### Effective electron mass, band gap and effective hole mass for a set of crystals that contain nitrogen

For 11 crystals that contain nitrogen, the effective electron mass, band gap and effective hole mass were calculated with r2SCAN using VASP. The results are given in the table. The calculations used crystal structures that had been relaxed with PBEsol.

| crystal | structure | electron mass (mₑ) | band gap (eV) | hole mass (mₑ) |
|---|---|---|---|---|
| Y6AlInN8 | P-42m | 0.29 | 1.091 | 1.604 |
| Sc2InBN4 | R-3m | 0.61 | 1.656 | 0.736 |
| YGaInN3 | C2/m | 0.14 | 1.071 | 0.680 |
| B2PN | P3m1 | 0.40 | 0.457 | 0.301 |
| AlBAsN | R3m | 0.35 | 0.541 | 0.300 |
| InB3N4 | P-43m | 0.84 | 3.881 | 0.938 |
| ScAl6GaN8 | P1 | 0.31 | 4.242 | 2.006 |
| YSc2Al2N5 | R-3m | 0.33 | 0.831 | 0.454 |
| NbNO5 | P4/nmm | 0.73 | 2.454 | 2.100 |
| Ti3Si3N8 | P-6 | 1.18 | 2.262 | 1.765 |
| YSc3Ga3N7 | R3m | 0.41 | 1.094 | 0.691 |

With 4.242 eV, the band gap of ScAl6GaN8 is the largest in the set. With 0.457 eV, that of B2PN is the smallest. A larger band gap is mostly accompanied by a larger effective hole mass in this table. Sc2InBN4 and Y6AlInN8 do not follow this trend. Sc2InBN4 has the larger band gap (1.656 eV against 1.091 eV), but its effective hole mass is smaller (0.736 mₑ against 1.604 mₑ). Grouping the table by whether the crystals contain yttrium gives a mean band gap of 1.022 eV for those 4 crystals and 2.213 eV for the others. Y6AlInN8 and YGaInN3 have nearly the same band gap (1.091 eV and 1.071 eV) but clearly different values of effective hole mass (1.604 mₑ and 0.680 mₑ).